# Results for films with (001) faces: mean nearest-neighbour distance, surface energy and band gap

For 8 films with (001) faces, I calculated the mean nearest-neighbour distance, surface energy and band gap with r2SCAN+D4 in the unnamed code, and the results are in the table below.

\begin{tabular}{lrrrrr}
\hline
crystal & crystal structure & film & mean nearest-neighbour distance (Å) & surface energy (J/m²) & band gap (eV) \\
\hline
In(001) & fcc & 9.2 Å & 3.307 & 0.5 & 0.000 \\
LaSb(001) & rock salt & 13.1 Å & 3.232 & 0.6 & 0.000 \\
Al(001) & fcc & 6.0 Å & 2.812 & 1.2 & 0.000 \\
ZnSb2(001) & Pa-3 & 16.4 Å & 2.703 & 0.3 & 0.000 \\
SrSi2(001) & P4\_332 & 4.9 Å & 2.608 & 1.0 & 0.000 \\
Sr3SiO(001) & Pnma & 3.5 Å & 2.573 & 0.8 & 0.262 \\
Th2CeO6(001) & Immm & 11.7 Å & 2.306 & 1.5 & 2.002 \\
Al2Ga2SiO8(001) & C2/m & 22.4 Å & 1.771 & 1.9 & 2.449 \\
\hline
\end{tabular}

The largest mean nearest-neighbour distance belongs to In(001) (3.307 Å), while Al2Ga2SiO8(001) has the smallest (1.771 Å). Where the mean nearest-neighbour distance is larger, the band gap tends to be smaller.